For 12 films that contain indium, ionisation energy, electron affinity, minimum direct gap and mean nearest-neighbour distance were computed at the r2SCAN+rVV10 level using the unnamed code and are summarized in the table.

```
crystal	crystal structure	film	ionisation energy (eV)	electron affinity (eV)	minimum direct gap (eV)	mean nearest-neighbour distance (Å)
AlInCu2O4(10-10)	P-3m1	8.1 Å	4.8	4.202	1.3	1.8782
ScIn2Cu3O6(010)	C2/m	9.8 Å	4.4	3.534	0.8	1.8878
InCuO2(11-20)	P6_3/mmc	8.4 Å	4.5	4.047	0.5	1.8924
AlInO3(10-10)	P6_3/mmc	11.3 Å	5.8	3.884	2.0	1.9051
InGaZnO4(11-20)	R3m	6.7 Å	6.5	4.438	2.2	1.9286
TaInO4(001)	P2/c	10.4 Å	7.1	3.717	3.3	1.9347
ScInO3(0001)	R-3	4.7 Å	5.5	2.940	2.6	2.0080
YScInN3(110)	I4mm	9.4 Å	3.8	2.594	1.2	2.2447
LiInSe2(010)	Pna2_1	8.6 Å	6.3	3.953	2.3	2.5152
ZnInAsTe(11-20)	R3m	6.4 Å	5.3	4.272	1.0	2.5161
In6SbAs2P3(10-10)	P31m	6.4 Å	5.4	4.249	1.5	2.5653
InTlS2(100)	I4/mcm	7.7 Å	6.3	4.633	1.7	2.6688
```

In most cases the ionisation energy is higher where the minimum direct gap is larger. Compared with InTlS2(100), ScInO3(0001) has a larger minimum direct gap (2.6 eV against 1.7 eV), while its ionisation energy is lower (5.5 eV against 6.3 eV).